### Band gaps for a set of crystals that contain selenium

Calculations with PBEsol in SIESTA 5.4.2 were performed for 6 crystals that contain selenium, and the resulting band gaps are collected in the table below. The geometries were taken from an earlier relaxation with PBE+D3(BJ). It should be noted that the mean atomic mass is taken from the formula rather than from the calculations.

\begin{tabular}{lrrr}
\hline
crystal & structure & mean atomic mass (u) & band gap (eV) \\
\hline
TiPt3Se2S6 & P3m1 & 82 & 0.00 \\
GaInTeSe2 & R3m & 94 & 0.00 \\
ReWSe4 & Cm & 114 & 0.00 \\
In4SeS3 & P3m1 & 79 & 0.60 \\
Al4SeS3 & P3m1 & 35 & 1.16 \\
Ga4SeS3 & P3m1 & 57 & 1.37 \\
\hline
\end{tabular}

- As a rule, the crystals with the higher mean atomic mass are those with the smaller band gap.
- An exception is found in Ga4SeS3 and Al4SeS3: Ga4SeS3 has the higher mean atomic mass of the two (57 u against 35 u), yet its band gap is larger than that of Al4SeS3 (1.37 eV against 1.16 eV).
- Along Al4SeS3 1.16 eV, Ga4SeS3 1.37 eV, In4SeS3 0.60 eV, where only one element moves down its group, the band gap does not follow a single direction.

Band gaps calculated with PBEsol are usually smaller than measured ones.